Computed density and volume per atom of selected crystals of space group C2/m

The following density and volume per atom of 16 crystals of space group C2/m come from calculations I ran in the unnamed plane-wave code with r2SCAN. The mean atomic mass column comes from the formula alone, not from the calculations.

| crystal | density (g/cm³) | mean atomic mass (u) | volume per atom (Å³) |
|---|---|---|---|
| In2Se3 | 5.74 | 93.3 | 27.0 |
| Al3Cu2 | 4.75 | 41.6 | 14.5 |
| Te3As2 | 5.74 | 106.5 | 30.8 |
| Li2PdO3 | 5.17 | 28.0 | 9.0 |
| InSe | 5.63 | 96.9 | 28.6 |
| HfSiO4 | 6.72 | 45.1 | 11.1 |
| Pb | 10.61 | 207.2 | 32.4 |
| Zn | 7.52 | 65.4 | 14.4 |
| NiO2 | 4.87 | 30.2 | 10.3 |
| AgO2 | 6.75 | 46.6 | 11.5 |
| CoGe | 8.43 | 65.8 | 13.0 |
| P | 1.79 | 31.0 | 28.8 |
| Hg | 11.96 | 200.6 | 27.8 |
| MoTe2 | 7.20 | 117.0 | 27.0 |
| HgC2S2N2 | 3.66 | 45.2 | 20.5 |
| C | 2.16 | 12.0 | 9.2 |

Of all entries, Pb shows the largest volume per atom (32.4 Å³) and Li2PdO3 the smallest (9.0 Å³). As a rule, a larger volume per atom goes with a higher mean atomic mass in this table, with some exceptions. The tendency does not hold for P and CoGe. Although P has the larger volume per atom, 28.8 Å³ compared with 13.0 Å³, its mean atomic mass of 31.0 u is lower than the 65.8 u of CoGe. Al3Cu2 and AgO2 likewise go against the tendency. Although Al3Cu2 has the larger volume per atom of the two, at 14.5 Å³ versus 11.5 Å³ for AgO2, its mean atomic mass of 41.6 u is lower than that of AgO2, which is 46.6 u. Mean volume per atom: 10.5 Å³ for the 4 crystals that contain oxygen, 22.8 Å³ for the rest.